### Results for crystals of four elements: effective hole mass and effective electron mass

We ran LDA calculations in GPAW for 15 crystals of four elements, and the table gives their effective hole mass and effective electron mass. Structural relaxation was done beforehand, with PBEsol. The mean atomic mass needs no calculation, since the formula already fixes it.

| crystal | hole mass (mₑ) | mean atomic mass (u) | electron mass (mₑ) |
|---|---|---|---|
| BaTiAl2O6 (P4/mmm) | 1.7 | 34 | 0.882 |
| TiSnPb2O6 (R3m) | 0.7 | 68 | 0.862 |
| BaCuSF (P4/nmm) | 0.9 | 63 | 0.480 |
| CsKPt4Se6 (R3m) | 1.0 | 119 | 0.337 |
| YGa2InO6 (P-3m1) | 1.9 | 44 | 0.294 |
| ZnBe3Se2S2 (P3m1) | 0.5 | 39 | 0.267 |
| YAl4Ga3N8 (Pm) | 2.5 | 32 | 0.261 |
| SiGeSn2O8 (Cmm2) | 1.5 | 39 | 0.234 |
| Be3Cd3SeS5 (P3m1) | 0.5 | 50 | 0.208 |
| KLiMgTe2 (I-4m2) | 0.7 | 65 | 0.194 |
| Al4Sb2AsP (I-42m) | 0.2 | 57 | 0.152 |
| Mg3ZnCd2Se6 (P1) | 0.4 | 70 | 0.123 |
| AlGa2In3P6 (C2) | 0.2 | 58 | 0.096 |
| AlGaAg2Se4 (I-4) | 0.2 | 79 | 0.073 |
| AlIn4As2P3 (Cm) | 0.1 | 73 | 0.042 |

YAl4Ga3N8 tops the table in effective hole mass with 2.5 mₑ, while AlIn4As2P3 comes last with 0.1 mₑ. The effective hole mass and the effective electron mass tend to rise together: a larger effective hole mass usually comes with a larger effective electron mass. An exception appears with YAl4Ga3N8 (effective hole mass 2.5 mₑ, effective electron mass 0.261 mₑ) and TiSnPb2O6 (effective hole mass 0.7 mₑ, effective electron mass 0.862 mₑ): the crystal with the larger effective hole mass, YAl4Ga3N8, has the smaller effective electron mass. For the 3 crystals that contain phosphorus, the mean effective hole mass is 0.2 mₑ. For all other crystals it is 1.0 mₑ.